**Calculated Young's modulus, elastic constant C11 and Poisson's ratio of crystals of four elements**

Below are the Young's modulus, elastic constant C11 and Poisson's ratio of 7 crystals of four elements. All values come from calculations with PBE+D3(BJ) in SIESTA.

```
crystal            Young's modulus (GPa)  C11 (GPa)  Poisson's ratio
KSr2AsBr2 (P-6m2)                  36.29      45.97             0.27
RbLuAsI (R3m)                      45.06      58.61             0.26
KAgGeF6 (F-43m)                    27.54      71.24             0.38
Ga4SbAsP2 (P-42m)                 103.31     104.40             0.24
BaLiTeF (P4/nmm)                   63.02      83.72             0.25
InBAsP (R3m)                      115.24     129.48             0.26
InBSbP (R3m)                      114.75     138.85             0.24
```

On the whole, the Poisson's ratio and the Young's modulus move in opposite directions: where the Poisson's ratio is higher, the Young's modulus is mostly lower. An exception can be seen in InBAsP and Ga4SbAsP2. With a Poisson's ratio of 0.26 against 0.24, InBAsP has the higher Poisson's ratio, and still its Young's modulus is higher: 115.24 GPa against 103.31 GPa for Ga4SbAsP2.